We calculated the density, shear modulus and minimum optical phonon frequency for 6 crystals that contain molybdenum and collected the results in the table below. The method was PBEsol, and the program was the unnamed code.

| crystal | density (g/cm³) | shear modulus (GPa) | min. optical phonon at Γ (cm⁻¹) |
|---|---|---|---|
| TiNbAlMo (F-43m) | 6.8 | 50.22 | 167.85 |
| TiMoN (R3m) | 7.3 | 61.06 | 202.57 |
| TaMo3C4 (Pm-3m) | 10.4 | 191.62 | -67.17 |
| W2MoS9 (Cmmm) | 3.8 | 40.05 | -134.34 |
| WMo5N6 (C2/m) | 10.5 | 244.21 | 119.61 |
| NbPtMo2 (P4/mmm) | 12.7 | 76.17 | 137.51 |

Next we compared the density with the shear modulus. Crystals with a higher density mostly had a higher shear modulus as well, though not in every case. The trend did not hold for every pair. NbPtMo2 had the higher density (12.7 g/cm³ against 10.4 g/cm³), yet its shear modulus (76.17 GPa) was lower than that of TaMo3C4 (191.62 GPa). The shear modulus was highest for WMo5N6 at 244.21 GPa and lowest for W2MoS9 at 40.05 GPa. The table showed phonon frequencies, and a few of them were negative. A negative value here was the usual way to write an imaginary frequency, and it meant that this form of the structure was not stable.